Results for crystals of three elements: effective electron mass, band gap and effective hole mass

Below are the effective electron mass, band gap and effective hole mass of 6 crystals of three elements. All values were calculated at the PBEsol level with VASP. The geometries used here come from an earlier relaxation with PBE.

| crystal | electron mass (mₑ) | band gap (eV) | hole mass (mₑ) |
|---|---|---|---|
| Ti3Si3N8 (P-6) | 1.19 | 1.841 | 1.732 |
| B3BiO6 (C2) | 0.95 | 3.872 | 1.642 |
| SnPbCl4 (R-3m) | 0.49 | 2.885 | 1.593 |
| Si2P2O (Cmc2_1) | 0.46 | 1.411 | 0.850 |
| InB2P3 (R3) | 0.37 | 0.427 | 0.337 |
| Si4SnC5 (P3m1) | 0.33 | 0.771 | 0.591 |

The largest band gap in the table belongs to B3BiO6 (3.872 eV), and the smallest to InB2P3 (0.427 eV). Crystals with a larger effective hole mass tend to have a larger band gap as well, although the trend is not strict. One departure from the trend: Ti3Si3N8 has a larger effective hole mass than B3BiO6 (1.732 mₑ versus 1.642 mₑ), while its band gap is smaller (1.841 eV versus 3.872 eV).